Films that contain zinc and their ionisation energy, electron affinity and minimum direct gap

So what's in the table: 13 films that contain zinc, with ionisation energy, electron affinity and minimum direct gap for each, worked out using PBE+D3(BJ) in VASP. The geometries come from an earlier relaxation with PBEsol.

```
crystal           crystal structure    film  ionisation energy (eV)  electron affinity (eV)  minimum direct gap (eV)
CdZnS2(11-20)                  P3m1   7.9 Å                     6.1                   3.882                    2.228
Zn3Cd2S5(11-20)                 R3m   3.9 Å                     6.1                   3.484                    2.612
InGaZnO4(11-20)                 R3m   8.3 Å                     6.0                   4.605                    1.579
Zn3BeSeS3(11-20)                R3m   9.4 Å                     5.9                   3.364                    2.531
ZnCd2SeS2(100)                 Imm2   4.1 Å                     5.8                   3.634                    2.211
Zn3SeS2(11-20)                 P3m1   5.8 Å                     5.8                   3.587                    2.340
Zn2SeS(11-20)                   R3m   7.8 Å                     5.8                   3.593                    2.244
MgZnO2(11-20)                  P3m1   9.8 Å                     5.7                   3.562                    2.116
ZnCd2Te3(11-20)                P3m1   9.0 Å                     5.2                   3.628                    1.601
ZnTe(110)               zinc blende  19.3 Å                     5.1                   3.498                    1.596
ZnGeAs2(11-20)                  R3m   8.0 Å                     4.8                   4.607                    0.494
NaZnP(100)                   P4/nmm   8.0 Å                     3.6                   2.890                    0.707
BaZnAsF(100)                 P4/nmm   8.4 Å                     3.6                   2.580                    0.995
```

Roughly speaking, crystals with a higher ionisation energy tend to have a larger minimum direct gap too. It doesn't hold for InGaZnO4(11-20) compared with ZnCd2SeS2(100). Its ionisation energy is higher (6.0 eV against 5.8 eV), yet its minimum direct gap, at 1.579 eV, is smaller than that of ZnCd2SeS2(100), at 2.211 eV.